The table below lists the transverse speed of sound, minimum optical phonon frequency, mean nearest-neighbour distance and Poisson's ratio of 12 crystals that contain sulfur, all calculated with PBEsol in VASP.

| crystal | transverse speed of sound (km/s) | min. optical phonon at Γ (cm⁻¹) | mean nearest-neighbour distance (Å) | Poisson's ratio |
|---|---|---|---|---|
| Sn4TeSe2S (Pmmm) | 2.014 | -87.00 | 2.936 | 0.304 |
| SrHfS3 (cubic perovskite) | 2.839 | -79.86 | 2.660 | 0.289 |
| InTlS2 (I4/mcm) | 1.539 | 13.07 | 2.698 | 0.299 |
| RbAg2PS4 (I-42m) | 1.822 | 27.14 | 2.325 | 0.359 |
| Zn5TeSeS3 (R3m) | 2.482 | 34.95 | 2.368 | 0.309 |
| Cd2TeS (P-4m2) | 1.650 | 39.27 | 2.622 | 0.365 |
| BaSnS2 (R-3m) | 2.353 | 40.47 | 3.006 | 0.288 |
| MgCdS2 (R3m) | 2.236 | 57.74 | 2.465 | 0.365 |
| Bi2SO2 (P-3m1) | 2.238 | 70.59 | 2.458 | 0.319 |
| Sc2CS (P3m1) | 2.614 | 86.26 | 2.195 | 0.391 |
| KLaS2 (R-3m) | 2.590 | 94.92 | 2.966 | 0.253 |
| NaTiS2 (R-3m) | 3.628 | 151.87 | 2.539 | 0.242 |

Of all entries, BaSnS2 has the largest mean nearest-neighbour distance at 3.006 Å, and Sc2CS has the smallest mean nearest-neighbour distance at 2.195 Å. In most cases, the crystals with a higher Poisson's ratio show a smaller mean nearest-neighbour distance. Counterexample: Sn4TeSe2S, Poisson's ratio 0.304, mean nearest-neighbour distance 2.936 Å, against NaTiS2, Poisson's ratio 0.242, mean nearest-neighbour distance 2.539 Å. The Poisson's ratio is higher for Sn4TeSe2S, the mean nearest-neighbour distance larger. When a phonon frequency in this table is negative, read it as imaginary. That is a sign the structure does not hold in this form. These results do not show which of the crystals can be made, and some of them have only ever existed on paper.